# Calculated maximum zone-centre phonon frequency without LO shift, formation energy, mean nearest-neighbour distance and minimum optical phonon frequency of crystals that contain tin

The following table summarises the maximum zone-centre phonon frequency without LO shift, formation energy, mean nearest-neighbour distance and minimum optical phonon frequency obtained so far for 8 crystals that contain tin. Every value comes from a calculation with PET-OMat-S, run in UPET.

```
crystal    structure  max. phonon at Γ, no LO shift (cm⁻¹)  formation energy (eV/atom)  mean nearest-neighbour distance (Å)  min. optical phonon at Γ (cm⁻¹)
GeSn2C7         Imm2                               1084.18                      1.0071                                1.776                          -112.70
Zr4Sn2CN       P-3m1                                561.09                     -1.0082                                2.496                            66.30
Mg6SnP          Amm2                                305.00                     -0.0861                                2.838                           -71.67
Ge3Sn           Cmcm                                256.42                      0.0295                                2.537                            39.05
Nb3V3GeSn       Pmm2                                248.77                     -0.1403                                2.524                            97.26
Ta6GeSn         Pm-3                                209.16                     -0.0872                                2.685                            66.94
Mg3Sn       P6_3/mmc                                239.79                     -0.1136                                3.173                            74.90
SnC4             R3m                               1211.79                      1.3069                                1.795                            43.54
```

As the formation energy becomes higher, the minimum optical phonon frequency generally becomes lower, though a few crystals may depart from this pattern. This tendency does not hold everywhere. Mg3Sn has a higher formation energy than Zr4Sn2CN (-0.1136 eV/atom against -1.0082 eV/atom), yet its minimum optical phonon frequency of 74.90 cm⁻¹ is higher than the 66.30 cm⁻¹ of Zr4Sn2CN.

Negative entries in this table of phonon frequencies should be read as imaginary frequencies. Their presence shows that the structure cannot remain stable in this form.